**Calculated elastic constant C12, minimum optical phonon frequency and maximum zone-centre phonon frequency without LO shift of crystals that contain zirconium**

Calculated with PET-OMAD-S in UPET 0.3.1, the elastic constant C12, minimum optical phonon frequency and maximum zone-centre phonon frequency without LO shift of 19 crystals that contain zirconium are summarized in the following table.

```
crystal,structure,C12 (GPa),min. optical phonon at Γ (cm⁻¹),"max. phonon at Γ, no LO shift (cm⁻¹)"
Zr3HfC3N,R3m,116.47,111.2,660.2
ZrHf4C5,R-3m,110.51,80.6,665.5
Zr3Si3N8,P-6,118.75,-141.7,942.2
Zr3Nb2Al3,P6_3/mcm,94.73,48.4,323.8
ZrSi4C5,R3m,99.19,45.2,879.9
Zr3Hf3RuN7,I4mm,210.20,63.3,742.7
Zr4CN3,Pm-3m,95.30,198.0,550.7
Zr2HfN3,P-6m2,147.29,71.5,635.0
ZrAgTeSe,R3m,41.41,35.4,231.8
Zr3Ge3N8,R3,68.57,99.3,789.9
Lu3ZrP4,Pm-3m,22.79,48.5,298.4
ZrNbC,R3m,103.03,177.8,607.0
Zr3As,P6_3/mmc,2080.43,13.4,235.6
MgZr2IN3,P4/mmm,122.38,39.4,646.5
Zr5Al2C3,R-3m,74.86,57.5,576.6
MgZrH6,R-3m,73.23,109.5,1283.9
ZrSi4Ge5,I-4m2,33.22,38.5,391.8
ZrWN,P4/nmm,233.76,55.3,460.0
Zr5SiN8,R-3m,201.94,-124.4,802.9
```

Of all entries, Zr3As has the highest elastic constant C12 (2080.43 GPa) and Lu3ZrP4 the lowest (22.79 GPa). Comparing the elastic constant C12 with the maximum zone-centre phonon frequency without LO shift across the table reveals no clear trend. Where a frequency in the table is negative, it represents an imaginary mode, and the structure cannot be regarded as stable in this form. It should be kept in mind that calculations of this kind say nothing about whether all of these crystals can be made. Several exist only on paper.